# Calculated lattice parameter a, density and band gap of crystals of space group I4/mmm that contain bismuth

For this exercise we computed the lattice parameter a, density and band gap of 6 crystals of space group I4/mmm that contain bismuth with LDA, using CP2K 2026.2, and collected the results in the following table.

| crystal | a (Å) | density (g/cm³) | band gap (eV) |
|---|---|---|---|
| Ca4Bi2O | 4.6445 | 5.67 | 0.653 |
| Y2BiO2 | 3.7994 | 7.32 | 0.000 |
| Bi2SO2 | 3.8137 | 9.26 | 0.609 |
| Bi2SeO2 | 3.8683 | 9.68 | 0.313 |
| Zr4Bi4C | 4.5617 | 7.27 | 0.000 |
| Ca2Bi | 4.7324 | 5.16 | 0.000 |

The lattice parameter a ranges from 3.7994 Å for Y2BiO2 up to 4.7324 Å for Ca2Bi. There is a general tendency in the table for the lattice parameter a to decrease as the density increases. Not every pair follows the trend. Compare Bi2SeO2 and Y2BiO2: the density is 9.68 g/cm³ for Bi2SeO2 and 7.32 g/cm³ for Y2BiO2, while the lattice parameter a is 3.8683 Å and 3.7994 Å, so here the lattice parameter a is larger for the crystal whose density is higher.